The table below lists 17 films that contain indium with their surface energy, mean nearest-neighbour distance and band gap. All of these values come from PBE calculations run in VASP.

| crystal | crystal structure | film | surface energy (J/m²) | mean nearest-neighbour distance (Å) | band gap (eV) |
|---|---|---|---|---|---|
| GaInO3(100) | C2/m | 6.5 Å | 0.373 | 1.937 | 1.783 |
| GaInSbP(11-20) | R3m | 4.3 Å | 0.223 | 2.477 | 1.535 |
| InP(110) | zinc blende | 8.3 Å | 0.571 | 2.553 | 1.221 |
| GaIn4Sb3As2(11-20) | R3m | 4.5 Å | 0.267 | 2.663 | 1.214 |
| AlGaInAs3(010) | Imm2 | 8.3 Å | 0.550 | 2.506 | 1.075 |
| CuInS2(110) | I-42d | 5.9 Å | 0.391 | 2.305 | 0.941 |
| AlGaIn2As4(010) | Cm | 10.5 Å | 0.515 | 2.525 | 0.862 |
| In5Sb3As2(100) | I-4m2 | 9.2 Å | 0.366 | 2.749 | 0.564 |
| InCuO2(11-20) | R-3m | 8.4 Å | 0.835 | 1.922 | 0.206 |
| In2Cu(010) | C2/m | 3.5 Å | 0.512 | 2.616 | 0.000 |
| InAuSn(11-20) | P3m1 | 5.6 Å | 0.469 | 2.813 | 0.000 |
| La2InNi2(101) | P4/mbm | 3.5 Å | 1.002 | 2.632 | 0.000 |
| InAu2SnSb2(11-20) | R3m | 9.7 Å | 0.369 | 2.814 | 0.000 |
| Al3In(0001) | P6_3/mmc | 5.1 Å | 0.449 | 2.913 | 0.000 |
| YIn3(111) | Cu3Au type | 5.4 Å | 0.717 | 3.065 | 0.000 |
| InSb(010) | Pmmn | 9.1 Å | 0.311 | 3.045 | 0.000 |
| Al4In(110) | I4/mmm | 4.2 Å | 0.747 | 2.866 | 0.000 |

If you scan the mean nearest-neighbour distance column, the top value belongs to YIn3(111) with 3.065 Å and the bottom value to InCuO2(11-20) with 1.922 Å. The band gap and the mean nearest-neighbour distance mostly pull in opposite directions here. Where the band gap is larger, the mean nearest-neighbour distance is usually smaller. One pair that breaks the pattern is InP(110) and InCuO2(11-20). The band gap of InP(110) is 1.221 eV and that of InCuO2(11-20) is 0.206 eV, yet the mean nearest-neighbour distance of InP(110), 2.553 Å, is larger than the 1.922 Å of InCuO2(11-20).